The table lists the substitution energy, change in volume per atom and distance to the site's neighbours of 10 fluorine-doped crystals, calculated with PBE in the unnamed plane-wave code.

| crystal | crystal structure | defect | substitution energy (eV) | change in volume (%) | mean distance to neighbours (Å) |
|---|---|---|---|---|---|
| Mg3AlGaO6 | R3m | F-doped, cell of 44 atoms | 1.825 | 1.67 | 1.954 |
| LuScAl2O6 | P-3m1 | F-doped, cell of 30 atoms | 1.609 | 1.27 | 1.906 |
| Cu2O | Pn-3m | F-doped, cell of 24 atoms | 1.103 | 3.27 | 2.043 |
| Lu2TaNbO8 | P2 | F-doped, cell of 24 atoms | 0.993 | 3.33 | 2.167 |
| Ga2O3 | C2/m | F-doped, cell of 30 atoms | 0.880 | 2.97 | 2.099 |
| Mg4Zn3O7 | C2/m | F-doped, cell of 42 atoms | 0.793 | 2.27 | 2.284 |
| TaNbO5 | P2_1/m | F-doped, cell of 28 atoms | 0.232 | 0.15 | 2.103 |
| Zr6CN3 | R3 | F-doped, cell of 30 atoms | −0.414 | 0.91 | 2.413 |
| Be3CuO4 | Amm2 | F-doped, cell of 32 atoms | −1.498 | 2.65 | 2.088 |
| HfTaC2 | R-3m | F-doped, cell of 28 atoms | −1.514 | 1.37 | 2.460 |

Distance to the site's neighbours and substitution energy mostly move in opposite directions in this set. F-doped Lu2TaNbO8 has a larger distance to the site's neighbours than F-doped Be3CuO4, 2.167 Å against 2.088 Å, but a higher substitution energy, 0.993 eV against −1.498 eV. This runs against the trend. In the table, F-doped HfTaC2 has the lowest substitution energy, −1.514 eV, and F-doped Mg3AlGaO6 the highest, 1.825 eV. With almost equal distances to the site's neighbours, 2.099 Å and 2.088 Å, F-doped Ga2O3 and F-doped Be3CuO4 still differ clearly in substitution energy: 0.880 eV against −1.498 eV.